# Results for crystals of space group P4/mmm: Debye temperature and Young's modulus

We ran vdW-DF-C09 calculations in SIESTA 5.4.2 for 7 crystals of space group P4/mmm, and the table shows the resulting Debye temperature and Young's modulus. Keep in mind that the mean atomic mass comes from the chemical formula, not from the calculations.

| crystal | elastic Debye temperature (K) | Young's modulus (GPa) | mean atomic mass (u) |
|---|---|---|---|
| Ni2CN | 543 | 211.99 | 35.85 |
| WSO2 | 498 | 231.76 | 61.97 |
| AgAu | 201 | 97.34 | 152.42 |
| RbTlH2 | 173 | 30.67 | 72.97 |
| Ca2SO | 542 | 131.56 | 32.05 |
| WS2O | 419 | 165.04 | 65.99 |
| HfTiPb2O6 | 455 | 249.39 | 73.68 |

The highest Debye temperature in this set belongs to Ni2CN (543 K). The lowest belongs to RbTlH2 (173 K). Crystals with a higher mean atomic mass tend to have a lower Debye temperature, though not in every case. One exception is Ni2CN. Its mean atomic mass is higher than that of Ca2SO (35.85 u against 32.05 u), yet its Debye temperature is higher (543 K against 542 K).